This table covers 18 crystals that contain indium. For each, it gives the elastic constant C33, Young's modulus, Poisson's ratio and elastic constant C13. We calculated them with PBEsol in SIESTA 5.4.2.

| crystal | structure | C33 (GPa) | Young's modulus (GPa) | Poisson's ratio | C13 (GPa) |
|---|---|---|---|---|---|
| AgInTe2 | I-42d | 58.53 | 36.82 | 0.3729 | 42 |
| AlGaIn2O6 | P-6m2 | 289.53 | 209.13 | 0.3102 | 131 |
| Sc3InN4 | P4/mmm | 352.35 | 339.29 | 0.2148 | 113 |
| In5Sb3As2 | I-4m2 | 65.00 | 57.02 | 0.2963 | 37 |
| YScInN3 | I4mm | 285.28 | 270.83 | 0.2405 | 117 |
| InCuTeS | R3m | 90.48 | 37.95 | 0.3894 | 40 |
| InP | R-3m | 141.39 | 79.14 | 0.2773 | 28 |
| LiInTe2 | I-42d | 41.12 | 27.73 | 0.3267 | 24 |
| Sc2InN3 | P-3m1 | 381.15 | 312.21 | 0.2388 | 99 |
| InPS4 | I-4 | 37.67 | 35.45 | 0.2833 | 25 |
| AlIn3Bi2P2 | R3m | 86.53 | 46.58 | 0.3398 | 33 |
| AlInBi2 | R3m | 71.60 | 47.43 | 0.3015 | 24 |
| AlInSbN | P3m1 | 139.87 | 60.45 | 0.3545 | 47 |
| InSb | wurtzite | 84.00 | 52.28 | 0.2992 | 24 |
| GaInSb2 | P3m1 | 94.91 | 59.51 | 0.2823 | 24 |
| Li2InPTe | P4/mmm | 59.62 | 50.84 | 0.2855 | 6 |
| LiInS2 | I-42d | 57.42 | 41.52 | 0.3206 | 34 |
| InBP2 | P-4m2 | 198.71 | 142.58 | 0.2633 | 70 |

Of all crystals here, Sc3InN4 has the highest Young's modulus, with 339.29 GPa. At the other end is LiInTe2, with 27.73 GPa. Crystals with a higher Young's modulus mostly have a higher elastic constant C33 as well. In5Sb3As2 and InCuTeS break the pattern. The Young's modulus is 57.02 GPa for In5Sb3As2 and 37.95 GPa for InCuTeS. The elastic constant C33 is 65.00 GPa for In5Sb3As2 and 90.48 GPa for InCuTeS, so that of In5Sb3As2 is lower.

Not all of these crystals may be possible to make. The calculations do not settle this, and some exist only on paper.